**Calculated densities of states near the Fermi level of crystals that contain copper**

The table lists the densities of states near the Fermi level of 10 crystals that contain copper. The values were calculated with PBEsol in FLEUR. Unlike the other values, the mean atomic mass follows directly from the formula.

```
crystal              mean atomic mass (u)  DOS within 0.2 eV of the Fermi level (states/eV per atom)
InCu5 (P-6m2)                       72.09                                                       0.28
CoCuSn8 (C222)                     107.22                                                       0.47
Ni2Cu2Ir (R-3m)                     87.34                                                       1.03
TiAlCuAg (P4mm)                     61.57                                                       0.69
NbCu2 (cubic Laves)                 73.33                                                       1.54
CuMo (R-3m)                         79.75                                                       0.72
SrCuGe3 (I4mm)                      73.81                                                       0.23
TaCu2W (Heusler)                   122.97                                                       1.13
Co2CuAg (P2/m)                      72.32                                                       1.04
Cu2AgAu (Pmm2)                     107.98                                                       0.32
```

The density of states near the Fermi level ranges from 0.23 states/eV per atom for SrCuGe3 to 1.54 states/eV per atom for NbCu2. These crystals show no clear trend in the mean atomic mass with the density of states near the Fermi level.